**Crystals with the Heusler structure, minimum optical phonon frequency, mean nearest-neighbour distance and density from calculation**

Listed are 18 crystals with the Heusler structure with their minimum optical phonon frequency, mean nearest-neighbour distance and density, as calculated with r2SCAN in the unnamed plane-wave code.

```
crystal	min. optical phonon at Γ (cm⁻¹)	mean nearest-neighbour distance (Å)	density (g/cm³)
LiCo2Ge	242.03	2.40	7.713
Al2CoRu	236.23	2.52	7.207
CrCo2Ge	223.25	2.46	8.753
MnCo2Ge	222.09	2.46	8.870
MnRh2Ge	180.81	2.61	10.066
TiZnIr2	170.15	2.63	14.703
Al2NiW	168.02	2.60	9.056
LiSc2Ru	154.92	2.82	4.742
LiSc2Rh	147.45	2.83	4.734
ZnCu2Ag	143.45	2.60	9.243
LiGa2Pd	143.17	2.64	7.369
TaNb2W	142.35	2.82	13.176
Al2CuRh	139.62	2.58	6.957
TaAl2Ni	126.04	2.65	8.473
Ta2CdMo	116.73	2.84	13.380
TaCu2W	111.25	2.64	14.344
LiIn2Sn	69.83	3.18	5.935
ZnIn2Ag	61.14	3.01	7.982
```

LiIn2Sn has the largest mean nearest-neighbour distance in the table, at 3.18 Å, and LiCo2Ge the smallest, at 2.40 Å. Minimum optical phonon frequency and mean nearest-neighbour distance tend to move in opposite directions, a higher minimum optical phonon frequency mostly going with a smaller mean nearest-neighbour distance.

LiSc2Ru departs from this: its minimum optical phonon frequency is higher than that of Al2CuRh (154.92 cm⁻¹ against 139.62 cm⁻¹), yet its mean nearest-neighbour distance is larger (2.82 Å against 2.58 Å). LiSc2Rh and TaCu2W also depart from the tendency: LiSc2Rh has the higher minimum optical phonon frequency (147.45 cm⁻¹ against 111.25 cm⁻¹), yet its mean nearest-neighbour distance is larger (2.83 Å against 2.64 Å).